## Calculated ionisation energy, band gap and electron affinity for films that contain oxygen

Listed below are 7 films that contain oxygen together with their ionisation energy, band gap and electron affinity, each obtained from a PBE calculation in VASP. Note on method: the structures were relaxed with PBEsol ahead of, and independently of, the calculations reported here.

| crystal | crystal structure | film | ionisation energy (eV) | band gap (eV) | electron affinity (eV) |
|---|---|---|---|---|---|
| Mg2P2O7(110) | C2/m | 15.0 Å | 7.332 | 5.017 | 2.315 |
| MgSiO3(100) | – | 12 Å, O at the surface | 7.697 | 4.596 | 3.101 |
| Sc2O3(0001) | P-3m1 | 22.2 Å | 6.812 | 3.635 | 3.177 |
| La3YO6(010) | Cm | 7.7 Å | 4.122 | 2.827 | 1.295 |
| HgSO4(100) | Pmn2_1 | 6.6 Å | 7.490 | 1.864 | 5.626 |
| SnO2(0001) | P3_221 | 6.3 Å | 7.778 | 1.465 | 6.313 |
| Li2NbBiO6(11-20) | R-3 | 7.8 Å | 6.982 | 1.081 | 5.902 |

The largest band gap in the table belongs to Mg2P2O7(110) (5.017 eV). The smallest band gap belongs to Li2NbBiO6(11-20) (1.081 eV). On balance, a larger electron affinity goes with a smaller band gap in this set. MgSiO3(100) and La3YO6(010) illustrate an exception: the electron affinity of MgSiO3(100) (3.101 eV) is larger than that of La3YO6(010) (1.295 eV), but the band gap of MgSiO3(100) (4.596 eV) is larger than that of La3YO6(010) (2.827 eV).